The table below lists the lattice parameter c and elastic constant C44 of 7 crystals of space group P4_12_12, all calculated with PBEsol in VASP.

| crystal | c (Å) | C44 (GPa) |
|---|---|---|
| LiAlO2 | 6.2647 | 59.2 |
| LiScO2 | 6.5842 | 30.1 |
| CO2 | 5.5958 | 194.2 |
| GeO2 | 7.1855 | 43.5 |
| SiS2 | 7.9137 | 34.1 |
| SiSe2 | 8.3807 | 27.1 |
| SiO2 | 7.0362 | 71.0 |

Of all the crystals in the table, CO2 has the highest elastic constant C44 at 194.2 GPa, while SiSe2 has the lowest elastic constant C44 at 27.1 GPa. A higher elastic constant C44 mostly goes with a smaller lattice parameter c in this table, although the trend is not strict. GeO2 goes against this: its elastic constant C44 is higher than that of LiScO2 (43.5 GPa against 30.1 GPa), yet its lattice parameter c is larger (7.1855 Å against 6.5842 Å). SiO2 71.0 GPa, SiS2 34.1 GPa, SiSe2 27.1 GPa: along this series, where one element moves down its group, the elastic constant C44 falls at every step.